### Formation energy, density, band gap and volume per atom of crystals of space group C2/m that contain oxygen

Using Quantum ESPRESSO, the formation energy, density, band gap and volume per atom were calculated at the PBEsol level for 14 crystals of space group C2/m that contain oxygen, and the values are summarised in the following table.

| crystal | formation energy (eV/atom) | density (g/cm³) | band gap (eV) | volume per atom (Å³) |
|---|---|---|---|---|
| LiAu7O4 | −0.129 | 12.15 | 0.41 | 16.5 |
| TiIr3O8 | −1.411 | 9.86 | 0.00 | 10.6 |
| AlGaCu2O4 | −1.743 | 5.74 | 1.41 | 10.4 |
| Al2InCu3O6 | −1.770 | 5.71 | 1.34 | 11.0 |
| Na2MgGeO4 | −2.033 | 4.15 | 2.79 | 10.3 |
| Mg2GeSnO6 | −2.066 | 5.54 | 2.31 | 10.1 |
| SiGeO4 | −2.260 | 5.28 | 2.96 | 8.6 |
| NbGaO4 | −2.405 | 5.04 | 3.59 | 12.5 |
| ZrMo2O8 | −2.407 | 3.83 | 2.81 | 16.2 |
| Ca2HfPtO6 | −2.548 | 7.74 | 1.38 | 11.8 |
| La2MnSnO6 | −2.563 | 6.85 | 0.54 | 13.3 |
| Sr2ZrSnO6 | −2.880 | 5.93 | 3.97 | 13.5 |
| Ba2LaNbO6 | −3.107 | 6.29 | 3.14 | 15.9 |
| LaYO3 | −3.534 | 6.22 | 3.92 | 14.7 |

Crystals with a higher formation energy generally have a smaller band gap. The comparison of Na2MgGeO4 with La2MnSnO6 runs counter to this trend. Although Na2MgGeO4 has the higher formation energy of the two (−2.033 eV/atom against −2.563 eV/atom), its band gap is larger (2.79 eV against 0.54 eV). LiAu7O4 shows the highest formation energy (−0.129 eV/atom) and LaYO3 the lowest (−3.534 eV/atom).